The table lists the Fermi velocity, volume per atom and density of states near the Fermi level of 14 crystals that contain platinum, calculated with revPBE in GPAW.

```
crystal	mean Fermi velocity (×10⁵ m/s)	volume per atom (Å³)	DOS within 0.2 eV of the Fermi level (states/eV per atom)
In2Pt (antifluorite)	10.903	22.93	0.4
Pt2Si (I4/mmm)	10.429	16.04	0.3
LiMgPtSn (F-43m)	9.503	17.46	0.3
PtSn (NiAs type)	9.136	21.11	0.4
AlPt (WC type)	9.112	15.50	0.3
InAuPtSn (F-43m)	8.606	20.64	0.5
CuAuPtSn (F-43m)	8.518	17.30	0.4
Cu2Pt (P-3m1)	7.926	13.75	0.4
PtH (rock salt)	7.073	9.35	0.3
NiPtSi (half-Heusler)	6.349	14.99	0.6
PtIr (R-3m)	4.602	15.15	1.4
InPt3 (Cu3Au type)	3.808	16.81	0.8
FePt3 (Cu3Au type)	3.235	15.17	1.0
Fe3Pt (Cu3Au type)	3.036	13.41	1.1
```

Of the crystals listed, In2Pt has the largest volume per atom (22.93 Å³) and PtH the smallest (9.35 Å³). Where the Fermi velocity is higher, the volume per atom is mostly larger too.

Although Pt2Si has a higher Fermi velocity than InAuPtSn (10.429 ×10⁵ m/s and 8.606 ×10⁵ m/s), its volume per atom of 16.04 Å³ is smaller than the 20.64 Å³ of InAuPtSn. For the 3 crystals that contain indium, the volume per atom averages 20.13 Å³. The remaining crystals average 15.38 Å³. The Fermi velocity of PtSn (9.136 ×10⁵ m/s) is close to that of AlPt (9.112 ×10⁵ m/s). Their volume per atom, however, differs clearly, at 21.11 Å³ and 15.50 Å³.

Such results leave open whether every crystal listed can be synthesized. Several are hypothetical structures.